Using PBEsol as implemented in Quantum ESPRESSO, we computed the longitudinal speed of sound and shear modulus of 18 crystals that contain lanthanum, and the table shows them side by side. No calculation is behind the mean atomic mass. The formula of each crystal determines it.

```
crystal	structure	longitudinal speed of sound (km/s)	mean atomic mass (u)	shear modulus (GPa)
La4AsP3	Pm-3m	4.96	90	45
La3In	Cu3Au type	3.16	133	21
La3PbTe4	Pm-3m	3.48	142	22
K3LaY2Te6	C2/m	3.33	100	17
LaYV2O8	I-4m2	6.32	38	42
LiLaCdP2	Pmmm	4.70	64	39
LaAl3Ag2	P6/mmm	5.16	73	55
CsLaS2	R-3m	3.96	84	22
LaNbO4	C2/c	5.82	49	55
La4Bi3Sb	Pm-3m	3.45	163	29
LaAl3C3	P6_3/mmc	8.20	37	119
RbLaO2	R-3m	4.68	64	37
La3AlP	Pm-3m	4.37	95	29
La3InN	Pm-3m	4.37	109	45
LaN	rock salt	5.63	76	70
LaNi2Si2	I4/mmm	5.75	62	63
LaCN2F	Cmcm	5.57	40	40
LiLa	P4/mmm	3.06	73	12
```

LiLa has the lowest shear modulus in the set, 12 GPa, while that of LaAl3C3 is the highest, at 119 GPa. Crystals with a higher shear modulus tend to have a higher longitudinal speed of sound as well. LaAl3Ag2 and LaYV2O8 do not fit the pattern. The shear modulus of LaAl3Ag2, 55 GPa, is higher than that of LaYV2O8, 42 GPa, but its longitudinal speed of sound is lower: 5.16 km/s versus 6.32 km/s. La3InN and LiLaCdP2 also go against the trend: La3InN has the higher shear modulus, 45 GPa against 39 GPa, yet its longitudinal speed of sound is lower than that of LiLaCdP2, 4.37 km/s against 4.70 km/s.